**Crystals of the WC type: lattice parameter c, mean nearest-neighbour distance and density**

Using PBE+D2 in Quantum ESPRESSO, I worked out the lattice parameter c, mean nearest-neighbour distance and density for 7 crystals of the WC type, and these calculated values make up the table below. The column for mean atomic mass follows from the formula alone and did not need any calculation.

```
crystal   c (Å)  mean atomic mass (u)  mean nearest-neighbour distance (Å)  density (g/cm³)
CoAg     4.5096                 83.40                               2.6839              9.8
CoPd     4.1823                 82.68                               2.5962             10.7
NiPd     4.1499                 82.56                               2.5860             10.7
FePd     4.2834                 81.13                               2.6458             10.0
MoP      3.1783                 63.46                               2.4509              7.3
LiPd     4.0217                 56.68                               2.5670              7.1
MoN      2.8222                 54.98                               2.1675              9.2
```

Without exception, the crystals fall in the same order whether they are ranked by mean nearest-neighbour distance or by lattice parameter c.